Here we give the effective electron mass, band gap and volume per atom of 7 crystals of space group R3m. The values come from PBE calculations in VASP.

| crystal | electron mass (mₑ) | band gap (eV) | volume per atom (Å³) |
|---|---|---|---|
| LiBiTe2 | 0.448 | 0.724 | 38.9 |
| MgMnTe2 | 3.206 | 0.591 | 33.2 |
| Al5In2As5P2 | 0.083 | 0.762 | 24.3 |
| Al6GaAs7 | 0.095 | 1.196 | 23.6 |
| Ga7As3P4 | 0.063 | 0.805 | 22.0 |
| Al6GaP7 | 0.345 | 1.547 | 20.9 |
| AlGa4N5 | 0.174 | 1.867 | 11.5 |

As a rule, the volume per atom is smaller where the band gap is larger. The rule does not always hold. Among the departures from this tendency is LiBiTe2. Its band gap of 0.724 eV exceeds the 0.591 eV of MgMnTe2, whereas its volume per atom (38.9 Å³) is larger than the 33.2 Å³ found for MgMnTe2.